Density of states near the Fermi level and defect formation energy of point defects in crystals that contain titanium

For 14 point defects in crystals that contain titanium I calculated the density of states near the Fermi level and defect formation energy with r2SCAN, running the calculations in GPAW 26.7.0. The table lists the results.

| crystal | crystal structure | defect | DOS within 0.4 eV of the Fermi level (states/eV per atom) | defect formation energy (eV) |
|---|---|---|---|---|
| Ti5Si3 | P6_3/mcm | Ti interstitial, cell of 33 atoms | 0.70 | 4.189 |
| Ti2PdIrSi4 | Pm | Si interstitial, cell of 33 atoms | 0.49 | 1.428 |
| HfTiNb2Si4 | R3m | Nb vacancy (site 1 of 2), cell of 31 atoms | 0.47 | 2.154 |
| MgTi2O4 | spinel | Ti vacancy, cell of 27 atoms | 0.47 | 1.579 |
| TiSi | Pnma | Ti interstitial, cell of 33 atoms | 0.47 | 5.571 |
| Ti3NbO8 | Cmmm | Ti vacancy (site 1 of 2), cell of 23 atoms | 0.46 | 10.495 |
| HfTiN | Cmmm | Ti-on-Hf antisite, cell of 24 atoms | 0.45 | 0.032 |
| TiMoN | P3m1 | Ti-on-Mo antisite, cell of 27 atoms | 0.45 | -1.793 |
| TiNb2MoN4 | P3m1 | Nb-on-Mo antisite, cell of 32 atoms | 0.39 | -1.837 |
| HfTiSi4 | F222 | Ti-on-Hf antisite, cell of 36 atoms | 0.33 | -0.230 |
| TiSi2 | Cmcm | Si-on-Ti antisite, cell of 30 atoms | 0.28 | 3.303 |
| TiNbC2 | R-3m | C vacancy, cell of 27 atoms | 0.28 | 0.515 |
| TiC | P6_3/mmc | Ti vacancy, cell of 31 atoms | 0.23 | 7.301 |
| Sr2TiTaO6 | P4/mmm | H interstitial, cell of 31 atoms | 0.21 | 2.827 |

The density of states near the Fermi level and the defect formation energy do not follow each other in any clear way here. The defect formation energy is highest for the Ti vacancy in Ti3NbO8, at 10.495 eV, and lowest for the Nb-on-Mo antisite in TiNb2MoN4, at -1.837 eV.